For 16 crystals of two elements, the elastic constant C11 and shear modulus were calculated with PBEsol using the unnamed plane-wave code, and the results are collected in the table.

| crystal | C11 (GPa) | shear modulus (GPa) |
|---|---|---|
| TaC (WC type) | 541 | 149 |
| Pt5Rh (P4/mmm) | 422 | 85 |
| Nb3Ni (Pm-3n) | 373 | 85 |
| Cr3Ge2 (P-6m2) | 304 | 72 |
| Nb3Al5 (P4/mmm) | 183 | 61 |
| InPd7 (Fm-3m) | 230 | 55 |
| ThSi2 (I4_1/amd) | 174 | 53 |
| V6Mo (R-3) | 270 | 52 |
| Al2Au (CdI2 type) | 119 | 45 |
| In2Ni (P4/mmm) | 159 | 42 |
| LiAg7 (Fm-3m) | 129 | 37 |
| Y4Se3 (R-3m) | 124 | 36 |
| ThSe (rock salt) | 292 | 29 |
| AcN (wurtzite) | 111 | 17 |
| Ba2Sb (I4/mmm) | 43 | 16 |
| Cd2Ge (antifluorite) | 69 | 11 |

Across the table, the elastic constant C11 was generally higher for crystals whose shear modulus was higher. The tendency did not hold for ThSi2 and ThSe. Although the shear modulus of ThSi2 was higher (53 GPa, compared with 29 GPa), its elastic constant C11 came out lower (174 GPa, compared with 292 GPa). In this set, the shear modulus was highest for TaC, with 149 GPa, and lowest for Cd2Ge, with 11 GPa.